## Computed elastic constant C44, mean nearest-neighbour distance and formation energy for crystals of space group F-43m

The table gives the elastic constant C44, mean nearest-neighbour distance and formation energy of 8 crystals of space group F-43m, all of which I computed at the MACE-MPA-0 level using MACE.

```
crystal,C44 (GPa),mean nearest-neighbour distance (Å),formation energy (eV/atom)
LiAgPtSn,46,2.817,-0.435
Ni2AuSn,38,2.706,0.042
LiYCu4,35,2.675,-0.186
TiNiWMo,81,2.669,-0.071
TiAlCuRh,95,2.639,-0.636
Mn2CuPt,100,2.614,-0.088
Ni2CuSn,87,2.590,-0.048
Cr2AlCo,99,2.491,-0.118
```

I find the largest mean nearest-neighbour distance for LiAgPtSn and the smallest for Cr2AlCo, at 2.817 Å and 2.491 Å respectively. Crystals with a larger mean nearest-neighbour distance tend to have a lower elastic constant C44.

An exception: LiAgPtSn has a larger mean nearest-neighbour distance than LiYCu4 (2.817 Å against 2.675 Å), yet its elastic constant C44 of 46 GPa is higher than the 35 GPa of LiYCu4. Although the mean nearest-neighbour distance of LiYCu4 (2.675 Å) is close to that of TiNiWMo (2.669 Å), their elastic constants C44 differ markedly, at 35 GPa and 81 GPa.